Calculations with CHGNet 0.3.0 in the chgnet package supplied the density and mean nearest-neighbour distance shown here for 15 crystals that contain manganese. The mean atomic mass needs no calculation beyond the formula itself.

\begin{tabular}{lrrr}
\hline
crystal & mean atomic mass (u) & density (g/cm³) & mean nearest-neighbour distance (Å) \\
\hline
MnGaPt2 (Heusler) & 129 & 14.157 & 2.70 \\
MnIrSb (half-Heusler) & 123 & 10.510 & 2.67 \\
MnInNi2 (Heusler) & 72 & 8.597 & 2.62 \\
MnFe2Co (R3m) & 56 & 8.784 & 2.44 \\
MnFe4 (I4/mmm) & 56 & 8.604 & 2.44 \\
Mn2AlAs (P2\_1) & 53 & 6.713 & 2.40 \\
Mn2SiGe (P2\_1) & 53 & 7.094 & 2.37 \\
La2MnFeO6 (P4/mmm) & 48 & 6.553 & 2.13 \\
MnFe2BiO6 (R3) & 47 & 6.536 & 2.04 \\
Y2MnFeO6 (P4/mmm) & 38 & 5.503 & 2.08 \\
SrCaZrMnO6 (Pmmm) & 37 & 4.770 & 2.12 \\
Ti2MnSnO6 (R3) & 37 & 5.113 & 1.98 \\
Mn4AlGaB4 (C2/m) & 36 & 6.343 & 2.02 \\
NaVMnF6 (P4\_2nm) & 27 & 3.330 & 2.03 \\
LiMnO2 (P-1) & 23 & 4.025 & 2.00 \\
\hline
\end{tabular}

Sorting by mean atomic mass shows a tendency: the higher the mean atomic mass, the higher the density, with some departures. MnInNi2 and MnFe2Co run against this tendency: MnInNi2 has the higher mean atomic mass of the two (72 u against 56 u), yet its density is lower (8.597 g/cm³ against 8.784 g/cm³). Dividing mean atomic mass by volume per atom gives density. The factor 1.6605 converts u per Å³ into g/cm³. Among all entries, MnGaPt2 shows the highest density (14.157 g/cm³) and NaVMnF6 the lowest (3.330 g/cm³). Crystals that contain oxygen, 6 in all, reach a mean density of 5.417 g/cm³. The remaining ones come to 8.237 g/cm³.